### Summary of volume per atom and maximum zone-centre phonon frequency without LO shift across crystals of space group P4/mmm that contain platinum

For 14 crystals of space group P4/mmm that contain platinum, the table lists volume per atom and maximum zone-centre phonon frequency without LO shift. These are calculated values, obtained with r2SCAN in the unnamed plane-wave code.

| crystal | volume per atom (Å³) | max. phonon at Γ, no LO shift (cm⁻¹) |
|---|---|---|
| LiZnPt2 | 13.3 | 458 |
| Al2PtRh | 13.8 | 390 |
| Al5Cu3Pt2 | 13.6 | 368 |
| TiAlPt2 | 14.8 | 336 |
| Ti2AlPt | 15.8 | 321 |
| FePt | 13.9 | 240 |
| PtWMo2 | 15.4 | 233 |
| ZnCdPt2 | 15.5 | 209 |
| PdPt | 15.0 | 208 |
| Cu2PtW | 13.8 | 198 |
| Ta2PtW | 16.7 | 189 |
| Y2ZnPt | 21.9 | 188 |
| PtMo | 15.1 | 187 |
| LaZnPt2 | 19.2 | 166 |

Broadly, the higher the maximum zone-centre phonon frequency without LO shift, the smaller the volume per atom, though the rule is not strict. There are exceptions, such as Ti2AlPt compared with Cu2PtW. The maximum zone-centre phonon frequency without LO shift is higher for Ti2AlPt, at 321 cm⁻¹ rather than 198 cm⁻¹, and yet the volume per atom is larger, at 15.8 Å³ rather than 13.8 Å³. If you take the 4 crystals that contain zinc, their mean volume per atom comes to 17.5 Å³, against 14.8 Å³ for the remainder.